The table lists maximum gap near the Fermi level and substitution energy for 9 point defects in crystals that contain hafnium. I calculated every value with PBE+D3(BJ), running GPAW 26.7.0.

| crystal | crystal structure | defect | max. gap near the Fermi level (eV) | substitution energy (eV) |
|---|---|---|---|---|
| ZrHfS4 | P-3m1 | P-doped, +1.5% biaxial strain in the (0001) plane, cell of 24 atoms | 0.31 | 2.766 |
| Hf3SeS5 | P3m1 | Zr-doped, cell of 36 atoms | 0.42 | 0.033 |
| Hf5Se4S6 | P3m1 | Bi-doped, cell of 45 atoms | 0.21 | 4.652 |
| ZrHfSeS3 | Pm | Cl-doped, cell of 24 atoms | 0.73 | −0.277 |
| HfSn3SeS7 | Pm | In-doped, cell of 24 atoms | 0.33 | 0.487 |
| HfSnS4 | P3m1 | Cl-doped, cell of 24 atoms | 0.96 | −0.180 |
| HfSeS | P3m1 | Bi-doped, cell of 45 atoms | 0.30 | 4.083 |
| HfSnO4 | P-3m1 | Cl-doped, cell of 24 atoms | 1.96 | 2.135 |
| HfSe2 | CdI2 type | In-doped, −1.5% biaxial strain in the (0001) plane, cell of 27 atoms | 0.25 | 3.564 |

There is a tendency for a higher substitution energy to come with a smaller maximum gap near the Fermi level. Cl-doped HfSnO4 doesn't follow this. Its substitution energy is higher than that of Zr-doped Hf3SeS5 (2.135 eV against 0.033 eV), yet its maximum gap near the Fermi level, 1.96 eV, is larger than the 0.42 eV of Zr-doped Hf3SeS5. The highest substitution energy belongs to Bi-doped Hf5Se4S6 (4.652 eV), while Cl-doped ZrHfSeS3 has the lowest (−0.277 eV). On average, the substitution energy is 0.814 eV for the 3 crystals that contain tin and 2.470 eV for the others. The defects are neutral, and their energies are for atoms exchanged with the pure elements.